## Calculated change in volume per atom, substitution energy and distance to the site's neighbours for magnesium-doped crystals that contain gallium

Calculated values of the change in volume per atom, substitution energy and distance to the site's neighbours for 11 magnesium-doped crystals that contain gallium are collected in the table. The calculations used MACE-MPA-0 in MACE.

```
crystal      crystal structure                      defect  change in volume (%)  substitution energy (eV)  mean distance to neighbours (Å)
GaInN2                    R-3m  Mg-doped, cell of 28 atoms                 -2.07                      -2.5                           2.2952
ScGaN2                    R-3m  Mg-doped, cell of 28 atoms                  0.55                      -1.8                           2.2259
GaIn5N6                   P31m  Mg-doped, cell of 36 atoms                 -0.62                      -1.4                           2.1634
Ga3InO6                     R3  Mg-doped, cell of 40 atoms                  0.59                      -0.9                           2.1191
Al2GaInSb4                  Cm  Mg-doped, cell of 32 atoms                 -0.19                      -0.2                           2.7951
Ga                        Cmce  Mg-doped, cell of 32 atoms                  0.51                       0.0                           2.8383
AlGa3In2As6               P3m1  Mg-doped, cell of 48 atoms                  1.13                       0.2                           2.6025
TiZnGa2                 P4/mmm  Mg-doped, cell of 32 atoms                  1.01                       0.3                           2.8188
ScAl2Ga3As6               P31m  Mg-doped, cell of 36 atoms                  1.17                       0.3                           2.5904
GaAl3N4                     Pm  Mg-doped, cell of 32 atoms                  0.75                       1.8                           2.0609
AlGa2InO6                   R3  Mg-doped, cell of 40 atoms                  1.70                       1.8                           2.0959
```

The change in volume per atom ranges from -2.07 % for Mg-doped GaInN2 to 1.70 % for Mg-doped AlGa2InO6. In most cases, a crystal with a larger change in volume per atom also has a higher substitution energy. Mg-doped ScGaN2 goes against this tendency. Its change in volume per atom is larger than that of Mg-doped Al2GaInSb4 (0.55 % against -0.19 %), yet its substitution energy, -1.8 eV, is lower than the -0.2 eV of Mg-doped Al2GaInSb4. For the 4 crystals that contain nitrogen, the change in volume per atom averages -0.35 %. The other crystals average 0.85 %. For the defect energies, atoms are taken from or given to the pure elements, and the defects carry no charge.